# Computed values of gap between filled and empty levels and maximum atomic spin moment for gold-doped crystals

VASP calculations with HSE06 provided the gap between filled and empty levels and maximum atomic spin moment of the 12 gold-doped crystals in the table. Structural relaxation preceded these calculations and was performed with r2SCAN.

```
crystal,crystal structure,defect,gap between filled and empty levels (eV),max. spin moment of an atom (μB)
ZnSiO3,R-3,"Au-doped, cell of 40 atoms",1.552,0.602
Ba6Ni5O15,R32,"Au-doped, cell of 26 atoms",1.655,1.691
Al2O3,R-3c,"Au-doped, cell of 40 atoms",2.520,0.932
MgHgSe2,P3m1,"Au-doped, cell of 36 atoms",0.146,0.129
AlCuO2,R-3m,"Au-doped, cell of 28 atoms",1.715,0.854
Si3N4,P31c,"Au-doped, cell of 28 atoms",0.000,0.419
AlCuHg2S4,I-4,"Au-doped, cell of 40 atoms",0.344,0.233
BiFeO3,R3c,"Au-doped, cell of 40 atoms",2.287,4.122
MgO,rock salt,"Au-doped, cell of 32 atoms",2.167,0.541
SiO2,rutile,"Au-doped, cell of 48 atoms",2.251,0.476
MgGeO3,R-3,"Au-doped, cell of 40 atoms",1.522,0.596
GaN,zinc blende,"Au-doped, cell of 32 atoms",0.000,0.500
```

The maximum atomic spin moment and the gap between filled and empty levels tend to increase together across the table. Au-doped ZnSiO3 departs from this tendency: its maximum atomic spin moment is larger than that of Au-doped SiO2 (0.602 μB against 0.476 μB), yet its gap between filled and empty levels is smaller (1.552 eV against 2.251 eV).

Another exception concerns Au-doped GaN and Au-doped AlCuHg2S4. The maximum atomic spin moment of Au-doped GaN, 0.500 μB, is larger than that of Au-doped AlCuHg2S4, 0.233 μB, yet the gap between filled and empty levels of Au-doped GaN, 0.000 eV, is smaller than that of Au-doped AlCuHg2S4, 0.344 eV. The 8 crystals that contain oxygen have a mean gap between filled and empty levels of 1.959 eV, the others a mean of 0.122 eV.